## Crystals of space group R-3m: longitudinal speed of sound and elastic constant C12

For 11 crystals of space group R-3m, the table gives longitudinal speed of sound and elastic constant C12. The values come from SevenNet-0 calculations that I run in SevenNet.

| crystal | longitudinal speed of sound (km/s) | C12 (GPa) |
|---|---|---|
| Pb2SeS | 3.1 | 27.2 |
| Ba2IN | 3.2 | 27.4 |
| HgSbSe2 | 2.9 | 44.3 |
| Al5Ag2 | 4.8 | 68.4 |
| In2Pd3Ge | 3.8 | 103.0 |
| Al4Ni3Ag | 5.6 | 103.0 |
| Y3InN4 | 5.9 | 104.0 |
| Sr2Pt3O8 | 4.7 | 116.7 |
| Sc6InN7 | 7.8 | 117.9 |
| HfAlC2 | 6.5 | 158.3 |
| Hf4WC5 | 5.7 | 178.7 |

As a rule, though not a strict one, a crystal with a higher longitudinal speed of sound also has a higher elastic constant C12. Al4Ni3Ag and Sr2Pt3O8 go against this: Al4Ni3Ag has the higher longitudinal speed of sound (5.6 km/s against 4.7 km/s), yet its elastic constant C12 is lower, 103.0 GPa against 116.7 GPa. Of all the crystals here, Hf4WC5 comes out with the highest elastic constant C12 (178.7 GPa), while Pb2SeS has the lowest (27.2 GPa).